# Point defects in crystals that contain nitrogen: maximum shift of a host atom and defect formation energy

The table below lists maximum shift of a host atom and defect formation energy for 7 point defects in crystals that contain nitrogen, calculated with MACE-MPA-0+D3(BJ) in MACE.

```
crystal	crystal structure	defect	max. shift of a host atom (Å)	defect formation energy (eV)
ZrNCl	R-3m	Cl vacancy, cell of 23 atoms	0.081	3.6
LaSc3N4	Cmmm	La vacancy, cell of 31 atoms	0.140	6.0
Al3BN4	P-42m	Al vacancy (site 1 of 2), +2.4% biaxial strain in the (001) plane, cell of 31 atoms	0.205	6.6
Ga2InN3	P6_3mc	N vacancy (next to 1 Ga and 3 In), cell of 35 atoms	0.206	1.1
Si2GeN4	P2_1/m	N vacancy (site 2 of 4), cell of 27 atoms	0.327	4.1
ScAlGa2N4	P-42m	Al vacancy, cell of 31 atoms	0.342	7.4
Sc5InN6	C2/m	N interstitial, cell of 25 atoms	0.589	3.4
```

Knowing the maximum shift of a host atom of a crystal here tells you little about its defect formation energy. The Al vacancy in Al3BN4 and the N vacancy in Ga2InN3 have nearly the same maximum shift of a host atom (0.205 Å and 0.206 Å) but clearly different defect formation energy (6.6 eV and 1.1 eV). The 3 crystals that contain scandium have a mean maximum shift of a host atom of 0.357 Å, the rest a mean of 0.205 Å.

The energies are for neutral defects, and atoms added or removed are exchanged with the pure elements.